### Elastic constant C11, elastic constant C44, Young's modulus and bulk modulus for a set of crystals that contain cobalt

The table below gives elastic constant C11, elastic constant C44, Young's modulus and bulk modulus for 8 crystals that contain cobalt, calculated with optB88-vdW using VASP 6.6.1.

```
crystal,structure,C11 (GPa),C44 (GPa),Young's modulus (GPa),bulk modulus (GPa)
Co3W,Cu3Au type,423.9,186.8,382.79,278.3
MnAlCoSi,F-43m,343.5,114.9,280.64,205.2
FeCo3,Cu3Au type,272.8,127.2,228.62,207.3
Al3Co2,P-3m1,239.9,74.2,196.33,140.2
Al2CoPt,Heusler,234.1,96.8,186.19,175.8
CoSi2,fluorite,225.3,79.7,164.09,170.1
Al2CoNi,Heusler,189.5,120.4,158.72,164.0
Al2Co,antifluorite,189.3,47.3,131.39,116.7
```

Co3W has the highest bulk modulus in the table, at 278.3 GPa. The lowest bulk modulus belongs to Al2Co, at 116.7 GPa. Across the table, a higher elastic constant C44 tends to go with a higher bulk modulus. Al2CoNi and Al2CoPt are an example where the tendency fails: the elastic constant C44 of Al2CoNi is higher (120.4 GPa against 96.8 GPa), and still its bulk modulus, 164.0 GPa, is lower than the 175.8 GPa found for Al2CoPt. Averaging the bulk modulus over the 5 crystals that contain aluminium gives 160.4 GPa. The same average over the other crystals gives 218.6 GPa.